## Calculated density, mean nearest-neighbour distance and formation energy of crystals of two elements

Listed here are 18 crystals of two elements with their density, mean nearest-neighbour distance and formation energy, each obtained from an rSCAN calculation in GPAW.

| crystal | structure | density (g/cm³) | mean nearest-neighbour distance (Å) | formation energy (eV/atom) |
|---|---|---|---|---|
| In2Pd | antifluorite | 8.556 | 2.77 | −0.477 |
| LaMg3 | Fm-3m | 3.330 | 3.25 | −0.151 |
| CoSi | zinc blende | 4.462 | 2.19 | 0.549 |
| CoSi | rock salt | 5.802 | 2.32 | 0.306 |
| WN | wurtzite | 14.089 | 1.99 | −0.160 |
| ZrO2 | fluorite | 6.274 | 2.20 | −3.725 |
| AuIr | CsCl type | 20.142 | 2.75 | 0.670 |
| SiGe | Imm2 | 3.905 | 2.38 | 0.015 |
| In2Ag | antifluorite | 7.770 | 2.86 | −0.060 |
| SrMg3 | Fm-3m | 2.340 | 3.33 | −0.018 |
| TiC | zinc blende | 3.803 | 2.04 | −0.356 |
| SnC | zinc blende | 6.799 | 2.18 | 0.697 |
| InN | zinc blende | 6.892 | 2.16 | −0.080 |
| HfH2 | fluorite | 11.524 | 2.04 | −0.554 |
| WN | WC type | 16.188 | 2.19 | −0.193 |
| AuPt | CsCl type | 19.639 | 2.78 | 0.123 |
| AlSe | rock salt | 4.392 | 2.72 | −0.461 |
| Ge3C5 | P-43m | 5.665 | 1.78 | 0.666 |

For mean nearest-neighbour distance, the range runs from 1.78 Å for Ge3C5 up to 3.33 Å for SrMg3. In this table, density and mean nearest-neighbour distance show no clear relation to each other.